## Table of distance to the site's neighbours, substitution energy and change in volume per atom for point defects in crystals that contain manganese

In this exercise we work with 11 point defects in crystals that contain manganese, whose distance to the site's neighbours, substitution energy and change in volume per atom were computed at the PET-OMat-S level in UPET.

| crystal | crystal structure | defect | mean distance to neighbours (Å) | substitution energy (eV) | change in volume (%) |
|---|---|---|---|---|---|
| MnCo2Si | Heusler | Sb-doped, cell of 32 atoms | 2.54 | 1.853 | 2.7 |
| VMn2Al | Heusler | Ge-doped, cell of 32 atoms | 2.51 | 0.092 | −0.3 |
| NaMnCl3 | R-3 | Fe-doped, cell of 30 atoms | 2.51 | 1.366 | −0.8 |
| MnPt3 | Cu3Au type | Bi-doped, cell of 32 atoms | 2.88 | 1.497 | 2.5 |
| MgMnTeSe | Cm | Ga-doped, cell of 32 atoms | 2.94 | −0.084 | 0.7 |
| MnS | R-3m | Sb-doped, cell of 28 atoms | 2.68 | 1.996 | 10.0 |
| MnB2 | P6/mmm | Ni-doped, cell of 24 atoms | 2.27 | 1.695 | 0.2 |
| MnGaGe | P4/nmm | Pb-doped, cell of 24 atoms | 2.85 | 1.627 | 3.6 |
| KMn2As2 | I4/mmm | Al-doped, cell of 25 atoms | 2.50 | 0.097 | 0.4 |
| MnCN2 | R-3m | As-doped, cell of 32 atoms | 1.75 | 3.411 | 4.6 |
| MnCd3Te4 | Pmm2 | Sb-doped, cell of 32 atoms | 2.75 | 1.258 | −0.3 |

Next, set substitution energy against change in volume per atom. On the whole, the crystals with a higher substitution energy are those with a larger change in volume per atom. Compare Fe-doped NaMnCl3 with Ga-doped MgMnTeSe. With 1.366 eV against −0.084 eV, Fe-doped NaMnCl3 has the higher substitution energy, and still its change in volume per atom is smaller: −0.8 % against 0.7 %. At the top of the range stands Sb-doped MnS, with a change in volume per atom of 10.0 %. At the bottom stands Fe-doped NaMnCl3, with −0.8 %. For these neutral defects, the energies correspond to exchanging atoms with the pure elements.